## Memo on density and volume per atom of crystals that contain gallium

For 13 crystals that contain gallium I calculated the density and volume per atom with PBEsol in VASP. The results are in the table that follows.

\begin{tabular}{lrr}
\hline
crystal & density (g/cm³) & volume per atom (Å³) \\
\hline
Ga2SbP (Pmm2) & 5.04 & 24.044 \\
AlGa2As2P (P1) & 4.39 & 21.878 \\
Ga2In5As6N (R3m) & 5.65 & 24.699 \\
GaCoO3 (cubic perovskite) & 6.06 & 9.675 \\
Li2AlGaO4 (P-3m1) & 3.52 & 10.307 \\
AlGa4In3P8 (Pm) & 4.23 & 22.015 \\
AlGaIn3As5 (R3m) & 5.21 & 26.015 \\
Sc4AlGaN6 (P4/mmm) & 4.73 & 10.547 \\
AlGa2BN4 (R3m) & 4.95 & 9.776 \\
Ga2CuO4 (spinel) & 6.12 & 10.350 \\
ScNbAlGaSb2 (Cm) & 6.84 & 19.336 \\
Ga3Cd5 (Pmmm) & 7.99 & 20.047 \\
Al3GaSbAs3 (Amm2) & 4.22 & 24.435 \\
\hline
\end{tabular}

Knowing the density of a crystal in this set tells me little about its volume per atom. Density is the mean atomic mass divided by the volume per atom. With the mass in u and the volume in Å³, multiplying by 1.6605 gives g/cm³.